Crystals of space group P-3m1: calculated band gap and maximum zone-centre phonon frequency without LO shift

For 8 crystals of space group P-3m1 I computed the band gap and maximum zone-centre phonon frequency without LO shift with LDA. The calculations were carried out in VASP, and the table summarizes the results.

```
crystal   band gap (eV)  max. phonon at Γ, no LO shift (cm⁻¹)
Sc2BN3             0.00                                   754
CoAgSb2            0.00                                   213
HfMoN2             0.00                                   595
Pd3Ir              0.00                                   232
BaCa2Bi2           1.00                                   177
AlIn2N3            1.39                                   619
La2SO2             2.89                                   413
LaYO3              3.58                                   553
```

In this table I find no clear relation between the maximum zone-centre phonon frequency without LO shift and the band gap. Calculations with LDA typically yield band gaps that fall short of experimental values.